**Effective hole mass and band gap of crystals that contain sulfur**

This screening covered 8 crystals that contain sulfur. Their effective hole mass and band gap were computed with PBE+D3(BJ) in VASP and are collected in the table. The crystal structures used here had been relaxed beforehand with PBE. Keep in mind that the mean atomic mass is taken from the formula and is not an output of the calculations.

| crystal | structure | hole mass (mₑ) | band gap (eV) | mean atomic mass (u) |
|---|---|---|---|---|
| NaLiS2 | P3m1 | 1.56 | 1.163 | 23.5 |
| Na2Li2SeS3 | P3m1 | 1.42 | 0.890 | 29.4 |
| Na4GeCS6 | Cm | 3.03 | 1.292 | 30.7 |
| NaLiSeS | P3m1 | 1.34 | 0.649 | 35.2 |
| Na2Li2Se3S | P3m1 | 1.31 | 0.480 | 41.1 |
| MgZn4S5 | R3m | 0.47 | 2.152 | 44.6 |
| AuBS2 | I-42d | 0.62 | 1.348 | 68.0 |
| Be4CdTe4S | Imm2 | 0.30 | 2.146 | 69.1 |

At the two ends of the effective hole mass range stand Na4GeCS6, at the top with 3.03 mₑ, and Be4CdTe4S, at the bottom with 0.30 mₑ. There is a general trend for the effective hole mass to fall as the mean atomic mass rises, although it does not hold for every crystal. The trend has exceptions. Na4GeCS6 has a higher mean atomic mass than NaLiS2 (30.7 u against 23.5 u), yet its effective hole mass, 3.03 mₑ, is larger than that of NaLiS2, 1.56 mₑ. Averaged over the 5 crystals that contain sodium, the effective hole mass is 1.73 mₑ. For the remaining crystals the mean is 0.46 mₑ.